**Computed bulk modulus and longitudinal speed of sound of selected crystals that contain aluminium**

Calculated values of bulk modulus and longitudinal speed of sound for 8 crystals that contain aluminium follow. Method: PET-OMat-S. Program: UPET 0.3.1.

<table>
<tr><th>crystal</th><th>bulk modulus (GPa)</th><th>longitudinal speed of sound (km/s)</th></tr>
<tr><td>Al7InP8 (P-3m1)</td><td>92.59</td><td>6.258</td></tr>
<tr><td>Zr3Hf3AlSn (R-3)</td><td>98.19</td><td>4.135</td></tr>
<tr><td>ThAl4Co (Cmcm)</td><td>99.58</td><td>5.462</td></tr>
<tr><td>TaAl6W (Cmmm)</td><td>131.13</td><td>5.859</td></tr>
<tr><td>AlPd3 (I4/mcm)</td><td>156.33</td><td>4.741</td></tr>
<tr><td>Sc3Al3Ga3In2BN12 (P3)</td><td>159.12</td><td>7.408</td></tr>
<tr><td>Al3Ni3CuPt (P4mm)</td><td>165.80</td><td>5.330</td></tr>
<tr><td>Al5CoNi2Rh2 (C2/m)</td><td>169.97</td><td>5.967</td></tr>
</table>

Sorting by the bulk modulus gives no recognizable order in the longitudinal speed of sound. For Sc3Al3Ga3In2BN12 the longitudinal speed of sound is 7.408 km/s, the highest longitudinal speed of sound listed. For Zr3Hf3AlSn it is 4.135 km/s, the lowest longitudinal speed of sound listed.